Table of maximum atomic spin moment, distance to the site's neighbours, substitution energy and maximum gap near the Fermi level for point defects in crystals that contain sulfur

All entries in the table come from r2SCAN calculations in the unnamed code and give the maximum atomic spin moment, distance to the site's neighbours, substitution energy and maximum gap near the Fermi level of 7 point defects in crystals that contain sulfur.

| crystal | crystal structure | defect | max. spin moment of an atom (μB) | mean distance to neighbours (Å) | substitution energy (eV) | max. gap near the Fermi level (eV) |
|---|---|---|---|---|---|---|
| Ga2TeS2 | I4_1md | Bi-doped, cell of 40 atoms | 0.4 | 2.7122 | 1.24 | 1.18 |
| ZnS | P6_3mc | Cr-doped, cell of 32 atoms | 3.5 | 2.3808 | 1.07 | 1.12 |
| CdS | zinc blende | Pd-doped, cell of 32 atoms | 0.9 | 2.4249 | 2.65 | 0.60 |
| Bi2S3 | – | Sb-doped, sheet, cell of 30 atoms | 0.4 | 3.1095 | 1.75 | 0.89 |
| ScIn3S6 | R3 | As-doped, cell of 30 atoms | 0.4 | 2.7586 | 2.43 | 0.48 |
| ZnCu2SiS4 | Pmn2_1 | In-doped, cell of 32 atoms | 0.2 | 2.6419 | 1.69 | 0.56 |
| MnS | I-4m2 | Ga-doped, cell of 32 atoms | 4.1 | 2.3830 | 1.82 | 1.68 |

Sb-doped Bi2S3 has the largest distance to the site's neighbours (3.1095 Å) and Cr-doped ZnS the smallest distance to the site's neighbours (2.3808 Å). A larger distance to the site's neighbours mostly goes with a smaller maximum atomic spin moment, though not in every case. Sb-doped Bi2S3 runs against this trend: its distance to the site's neighbours is larger than that of In-doped ZnCu2SiS4 (3.1095 Å against 2.6419 Å), yet its maximum atomic spin moment is larger (0.4 μB against 0.2 μB).

Defect energies are for neutral defects, with atoms exchanged with the pure elements.